Table of density of states near the Fermi level and work function, films that contain boron

Set: 13 films that contain boron. Quantities: density of states near the Fermi level and work function. Source: PBEsol calculations in Quantum ESPRESSO 7.5.

| crystal | crystal structure | film | DOS within 0.2 eV of the Fermi level (states/eV per atom) | work function (eV) |
|---|---|---|---|---|
| FeCoNi2B2(110) | Fmm2 | 5.4 Å | 0.905 | 4.692 |
| CuRuBC(010) | Amm2 | 7.0 Å | 0.729 | 4.929 |
| B4SbAs3(110) | – | 14 Å, Sb at the surface | 0.060 | 4.429 |
| Zr6BCN2(0001) | – | 10 Å, B at the surface | 0.752 | 5.017 |
| Mn2AlB2(100) | Cmmm | 10.1 Å | 0.581 | 4.633 |
| CoB(100) | Pnma | 5.1 Å | 0.760 | 4.441 |
| YB2(11-20) | – | 10 Å, Y at the surface | 0.478 | 3.038 |
| ZrB2(11-20) | P6/mmm | 4.7 Å | 0.374 | 4.049 |
| LaB6(110) | Pm-3m | 5.8 Å | 0.459 | 4.958 |
| RuB2(100) | Pmmn | 5.7 Å | 0.357 | 5.177 |
| Nb3B2(100) | P4/mbm | 6.2 Å | 0.835 | 3.985 |
| V3B4(100) | Immm | 7.4 Å | 0.436 | 4.627 |
| NiB(001) | Cmcm | 8.9 Å | 0.283 | 5.282 |

The density of states near the Fermi level is highest for FeCoNi2B2(110) and lowest for B4SbAs3(110). The two values are 0.905 states/eV per atom and 0.060 states/eV per atom. In this set, the density of states near the Fermi level does not follow the work function. B4SbAs3(110) and CoB(100) have nearly the same work function, 4.429 eV and 4.441 eV. Their density of states near the Fermi level differs clearly: 0.060 states/eV per atom against 0.760 states/eV per atom.